The table lists the volume per atom, minimum direct gap and formation energy of 11 crystals of three elements, calculated with vdW-DF-C09 in SIESTA. The mean atomic mass follows directly from the composition and is not a calculated quantity.

| crystal | volume per atom (Å³) | minimum direct gap (eV) | formation energy (eV/atom) | mean atomic mass (u) |
|---|---|---|---|---|
| GaBAs2 (R3m) | 18.437 | 0.4 | 0.02 | 58 |
| Ga6AsP5 (P3m1) | 21.106 | 1.0 | -0.35 | 54 |
| LiH2N (P-42_1m) | 7.082 | 3.8 | -0.66 | 6 |
| Ca3SbAs (Pm-3m) | 31.711 | 0.5 | -0.99 | 63 |
| ZnGeO2 (P3m1) | 14.018 | 1.1 | -1.18 | 43 |
| BiFeO3 (R3c) | 12.106 | 0.7 | -1.46 | 63 |
| ZnSn5O6 (P4mm) | 16.977 | 1.1 | -1.47 | 63 |
| AlBiO3 (R3c) | 10.996 | 2.7 | -2.35 | 57 |
| LaBiO3 (R3c) | 16.821 | 3.2 | -2.50 | 79 |
| ScBiO3 (R3c) | 13.510 | 2.9 | -2.64 | 60 |
| CaSnF6 (Fm-3m) | 18.736 | 5.2 | -3.18 | 34 |

The largest minimum direct gap belongs to CaSnF6 and the smallest minimum direct gap to GaBAs2. A higher formation energy mostly goes with a smaller minimum direct gap. Compare LiH2N and ZnSn5O6: formation energy -0.66 eV/atom and -1.47 eV/atom, minimum direct gap 3.8 eV and 1.1 eV. Despite the higher formation energy, LiH2N has the larger minimum direct gap. Ga6AsP5 versus Ca3SbAs is a further counterexample: the formation energy is higher for Ga6AsP5 (-0.35 eV/atom against -0.99 eV/atom), whereas the minimum direct gap is larger for Ga6AsP5 (1.0 eV against 0.5 eV).